Computed values for crystals of three elements: minimum direct gaps

The table lists the minimum direct gaps of 16 crystals of three elements. The values were calculated with WC in FLEUR MaX-R8.1. Structure relaxation was done earlier, with r2SCAN. The mean atomic mass depends only on the formula. The calculations do not affect it.

| crystal | mean atomic mass (u) | minimum direct gap (eV) |
|---|---|---|
| Y2In3N5 (Immm) | 59 | 0.315 |
| PtSnO4 (P2/m) | 63 | 0.394 |
| KSnAs (P6_3mc) | 78 | 0.459 |
| Sc3C2Br (P-3m1) | 40 | 0.532 |
| YGa5N6 (P-3m1) | 43 | 0.770 |
| AlIn2N3 (Immm) | 50 | 1.098 |
| TiNiSn (half-Heusler) | 75 | 1.200 |
| PbTiO3 (Imma) | 61 | 1.546 |
| Sc5AlN6 (R32) | 28 | 1.606 |
| Lu3NbO7 (Cmmm) | 66 | 2.594 |
| BaTiO3 (R3m) | 47 | 2.834 |
| Sr2CaS3 (P-3m1) | 52 | 2.896 |
| LuYO3 (R-3c) | 62 | 2.991 |
| Ba2SnO4 (I4/mmm) | 65 | 3.057 |
| SiGeO4 (I4_1md) | 27 | 3.172 |
| CsCaF3 (cubic perovskite) | 46 | 7.029 |

Of the crystals in the table, CsCaF3 has the largest minimum direct gap, at 7.029 eV. Y2In3N5 has the smallest, at 0.315 eV. These crystals show no clear trend in the minimum direct gap with the mean atomic mass.